Lattice parameter c, formation energy and volume per atom for a set of crystals of space group P-62m that contain palladium

The table lists 10 crystals of space group P-62m that contain palladium with their lattice parameter c, formation energy and volume per atom, all calculated with SevenNet-0 in SevenNet.

| crystal | c (Å) | formation energy (eV/atom) | volume per atom (Å³) |
|---|---|---|---|
| TiPdGe | 3.8384 | -0.7269 | 15.956 |
| YCdPd | 3.8103 | -0.7071 | 22.123 |
| LaCdPd | 4.1854 | -0.6995 | 24.402 |
| SmCdPd | 3.9562 | -0.6882 | 22.979 |
| NdCdPd | 4.0639 | -0.6761 | 23.548 |
| CeCdPd | 4.0793 | -0.5921 | 23.116 |
| NiPdGe | 2.8918 | -0.3454 | 13.786 |
| MnPdAs | 3.7296 | -0.2572 | 16.074 |
| NiPdAs | 3.0101 | -0.2033 | 14.108 |
| PdWGe | 3.9977 | -0.0281 | 15.222 |

The largest lattice parameter c in the set belongs to LaCdPd at 4.1854 Å, the smallest to NiPdGe at 2.8918 Å. The lattice parameter c and the volume per atom tend to go together. A larger lattice parameter c usually comes with a larger volume per atom.

Compare PdWGe and YCdPd: the lattice parameter c is 3.9977 Å for PdWGe and 3.8103 Å for YCdPd, while the volume per atom is 15.222 Å³ and 22.123 Å³. So here the larger lattice parameter c goes with the smaller volume per atom. Averaged over the 5 crystals that contain cadmium, the lattice parameter c is 4.0190 Å. Over the rest it is 3.4935 Å.